For 10 crystals that contain carbon, the mean nearest-neighbour distance, density and density of states near the Fermi level given below were calculated with PBEsol, using Quantum ESPRESSO. Values of the mean atomic mass were not calculated but follow from the composition stated in the formula.

```
crystal            mean nearest-neighbour distance (Å)  mean atomic mass (u)  density (g/cm³)  DOS within 0.2 eV of the Fermi level (states/eV per atom)
NbSi3C4 (P3m1)                                    1.92                 28.15             4.17                                                        0.3
Ti4AlSnC2 (P-6m2)                                 2.30                 45.15             5.33                                                        0.4
GeSnPb3C3 (R3m)                                   2.30                106.12             8.58                                                        0.4
TiVC2 (Pmmm)                                      2.08                 30.71             5.30                                                        0.5
TaVC (P3m1)                                       2.08                 81.30            11.11                                                        0.4
Hf3CN (R3m)                                       2.24                112.30            13.24                                                        0.6
Ti5CN4 (I4/m)                                     2.10                 30.74             5.43                                                        0.4
ScC (rock salt)                                   2.32                 28.48             3.81                                                        0.7
Sc3ZnC (Pm-3m)                                    2.41                 42.45             3.99                                                        1.4
Nb2CN (P-3m1)                                     2.20                 52.96             8.24                                                        0.4
```

The density is highest for Hf3CN, at 13.24 g/cm³, and lowest for ScC, at 3.81 g/cm³. The mean atomic mass and the density tend to increase together across the table. Sc3ZnC and TiVC2 are one exception. Sc3ZnC has the higher mean atomic mass of the two, 42.45 u compared with 30.71 u, while its density, 3.99 g/cm³, is lower than that of TiVC2, 5.30 g/cm³. The lower density of Sc3ZnC relative to TiVC2, despite its heavier atoms, follows from its volume per atom: 17.66 Å³ for Sc3ZnC compared with 9.62 Å³ for TiVC2. The mean density is 8.97 g/cm³ for the 3 crystals that contain nitrogen and 6.04 g/cm³ for the rest.